Sheets that contain nickel: calculated density of states near the Fermi level, mean nearest-neighbour distance and layer spacing

Listed below are 12 sheets that contain nickel with their density of states near the Fermi level, mean nearest-neighbour distance and layer spacing, all calculated with rev-vdW-DF2 using VASP 6.6.1.

| crystal | form | DOS within 0.2 eV of the Fermi level (states/eV per atom) | mean nearest-neighbour distance (Å) | layer spacing (Å) |
|---|---|---|---|---|
| TiCdNiTe4 | 2 layers | 0.78 | 2.744 | 13.8681 |
| NiSb2Te4 | 2 layers | 0.67 | 2.858 | 13.4069 |
| Ni2SbTe2 | 3 layers | 0.52 | 2.579 | 7.8753 |
| NiSBr | 2 layers | 0.63 | 2.301 | 7.7308 |
| MnNiTe2 | 3 layers | 0.49 | 2.560 | 6.8917 |
| CoNiAsI | 4 layers | 0.88 | 2.334 | 6.5727 |
| CoNiI4 | 2 layers | 0.69 | 2.657 | 6.4374 |
| Ni2P2Te3S3 | 2 layers | 0.41 | 2.244 | 6.3578 |
| MnNiSe2 | 4 layers | 0.52 | 2.362 | 6.2374 |
| NiPtS2 | 2 layers | 0.59 | 2.247 | 6.1312 |
| Ni2SeS | 2 layers | 1.21 | 2.237 | 4.8254 |
| NiSO | turned 180°, O over Ni | 0.41 | 2.047 | 4.6309 |

As a tendency, the layer spacing increases with the mean nearest-neighbour distance. An exception appears when CoNiI4 is compared with NiSBr. With a mean nearest-neighbour distance of 2.657 Å against 2.301 Å, CoNiI4 has the larger mean nearest-neighbour distance, while its layer spacing (6.4374 Å) is smaller than that of NiSBr (7.7308 Å).